# Comparing crystals that contain sodium by volume per atom and density

Below you will find 10 crystals that contain sodium. Their volume per atom and density were calculated with PET-OMat-S+D3(BJ), and UPET 0.3.1 was the program used. The mean atomic mass in the table is not a calculated result. It follows directly from the chemical formula.

| crystal | structure | volume per atom (Å³) | mean atomic mass (u) | density (g/cm³) |
|---|---|---|---|---|
| Na3PS4 | P-42_1c | 20.204 | 28.52 | 2.344 |
| Na2CaOF2 | P4/mmm | 16.505 | 23.34 | 2.349 |
| Na2VNO6 | R32 | 13.849 | 20.69 | 2.481 |
| Na2AlNiF7 | Imma | 11.985 | 24.06 | 3.333 |
| NaMgAs | P4/nmm | 22.019 | 40.74 | 3.072 |
| Na2TaNO6 | R32 | 14.301 | 33.69 | 3.912 |
| NaCl | P6_3/mmc | 26.491 | 29.22 | 1.832 |
| NaCl | NiAs type | 22.180 | 29.22 | 2.188 |
| NaLaMg4Sb4 | P2/m | 28.047 | 74.62 | 4.418 |
| Na3PS4 | I-43m | 20.142 | 28.52 | 2.352 |

A quick scan shows that the volume per atom ranges from 11.985 Å³ for Na2AlNiF7 up to 28.047 Å³ for NaLaMg4Sb4. As a general pattern, the volume per atom tends to be larger where the mean atomic mass is higher. Some crystals may not follow it. Not every pair follows it. Compare Na2TaNO6 and Na3PS4 (P-42_1c): the mean atomic mass of Na2TaNO6 is 33.69 u, that of Na3PS4 (P-42_1c) is 28.52 u, but for the volume per atom we find 14.301 Å³ for Na2TaNO6 and 20.204 Å³ for Na3PS4 (P-42_1c), so the volume per atom of Na2TaNO6 is smaller. Likewise, comparing NaMgAs and NaCl (P6_3/mmc) shows that the tendency does not always hold. The mean atomic mass is higher for NaMgAs (40.74 u) than for NaCl (P6_3/mmc) (29.22 u), but the volume per atom is smaller for NaMgAs (22.019 Å³) than for NaCl (P6_3/mmc) (26.491 Å³).